### Results for aluminium vacancies in crystals that contain antimony: defect formation energy and outward shift of the neighbours

I have now computed defect formation energy and outward shift of the neighbours for 16 aluminium vacancies in crystals that contain antimony with PBEsol, running VASP, and the results are collected in the following table.

```
crystal      crystal structure                                                defect  defect formation energy (eV)  mean outward shift of neighbours (Å)
Al7Sb3As4                  R3m            Al vacancy (site 2 of 7), cell of 41 atoms                          2.05                                −0.380
InAlSb2                   P3m1                          Al vacancy, cell of 35 atoms                          2.06                                −0.377
AlGa2Sb2P                 P3m1                          Al vacancy, cell of 23 atoms                          1.81                                −0.371
Al2InSb3                 I-4m2                          Al vacancy, cell of 29 atoms                          2.43                                −0.370
AlGaIn2Sb4                 R3m                          Al vacancy, cell of 31 atoms                          1.96                                −0.355
AlGa2SbAs2                Imm2                          Al vacancy, cell of 29 atoms                          2.21                                −0.350
Al3GaSbAs2P                 Pm  Al vacancy (next to 3 As and 1 Sb), cell of 31 atoms                          2.51                                −0.329
AlGaInSb3                   Cm            Al vacancy (site 1 of 2), cell of 23 atoms                          2.10                                −0.316
Al3In3Sb5As                 Pm           Al vacancy (next to 4 Sb), cell of 23 atoms                          2.04                                −0.316
Al3InSb2As2               Pmm2            Al vacancy (site 3 of 3), cell of 31 atoms                          2.58                                −0.309
AlInSbP                   Pmm2                          Al vacancy, cell of 31 atoms                          2.65                                −0.307
Al5Sb2P3                 I-4m2            Al vacancy (site 1 of 3), cell of 29 atoms                          2.75                                −0.301
AlSb               zinc blende                          Al vacancy, cell of 31 atoms                          2.48                                −0.292
Al2Ga3SbAs4                R3m           Al vacancy (next to 4 As), cell of 29 atoms                          3.54                                −0.225
Al3SbAs2                  P3m1            Al vacancy (site 3 of 6), cell of 35 atoms                          3.82                                −0.114
Al6SbAs3P2                  Cm            Al vacancy (site 1 of 4), cell of 35 atoms                          4.11                                 0.000
```

As far as I can see, the outward shift of the neighbours tends to follow the defect formation energy: where the defect formation energy is higher, the outward shift of the neighbours is usually larger too. I note an exception in the Al vacancy in Al2InSb3 compared with the Al vacancy in Al3In3Sb5As: its defect formation energy is higher (2.43 eV versus 2.04 eV), while its outward shift of the neighbours is smaller (−0.370 Å versus −0.316 Å). Of the crystals in the table, the Al vacancy in Al6SbAs3P2 has the highest defect formation energy (4.11 eV) and the Al vacancy in AlGa2Sb2P the lowest defect formation energy (1.81 eV). I treat the defects as neutral, with energies for atoms exchanged with the pure elements.